We report calculated density and volume per atom for 11 crystals that contain selenium. Calculations used MACE-MPA-0 in MACE.

\begin{tabular}{lrrr}
\hline
crystal & structure & density (g/cm³) & volume per atom (Å³) \\
\hline
Zn2SeS & Pmc2\_1 & 4.6 & 22.01 \\
Zn8SeS6O & F-43m & 4.3 & 19.47 \\
MgSnSeC & Aem2 & 4.7 & 20.73 \\
HfSiSe4 & I4\_1/amd & 5.6 & 25.78 \\
Sn4Se3S & Pm-3m & 5.7 & 27.10 \\
Ba2FeMoSe6 & I4/m & 5.7 & 26.10 \\
RbKSeBr6 & P4\_2/mmc & 3.6 & 35.19 \\
Na4BiSb3Se8 & R-3m & 5.0 & 26.71 \\
RbAu3Se2 & P-3m1 & 7.3 & 31.67 \\
Zn2CdHgSe4 & P3m1 & 5.8 & 27.04 \\
Ta3SbSe10 & P4mm & 3.9 & 44.23 \\
\hline
\end{tabular}

The largest volume per atom is found for Ta3SbSe10, the smallest volume per atom for Zn8SeS6O. The data give no consistent trend linking volume per atom to density. The density follows from the mean atomic mass in u divided by the volume per atom in Å³, multiplied by 1.6605 for g/cm³. For the subset of 3 crystals that contain zinc, the mean volume per atom is 22.84 Å³. For the remaining crystals it is 29.69 Å³.